This table covers 10 crystals of space group R-3m that contain tin. It shows maximum zone-centre phonon frequency without LO shift and formation energy. These were computed with PBE, using the unnamed code.

| crystal | max. phonon at Γ, no LO shift (cm⁻¹) | formation energy (eV/atom) |
|---|---|---|
| TiSn3S8 | 314.8 | -0.56 |
| MoSn3S8 | 311.3 | -0.37 |
| HfSn3S8 | 320.7 | -0.63 |
| Ba4ZnCdSn2 | 91.6 | -0.51 |
| ZrSn3S8 | 316.4 | -0.62 |
| NbSn3S8 | 328.4 | -0.48 |
| Ni3Cu3Sn2 | 218.5 | -0.05 |
| Ba4MgCdSn2 | 138.7 | -0.48 |
| Ba4CdHgSn2 | 89.3 | -0.60 |
| Ba4TlCdSn2 | 88.6 | -0.52 |

Knowing the maximum zone-centre phonon frequency without LO shift of a crystal here does not help to guess its formation energy.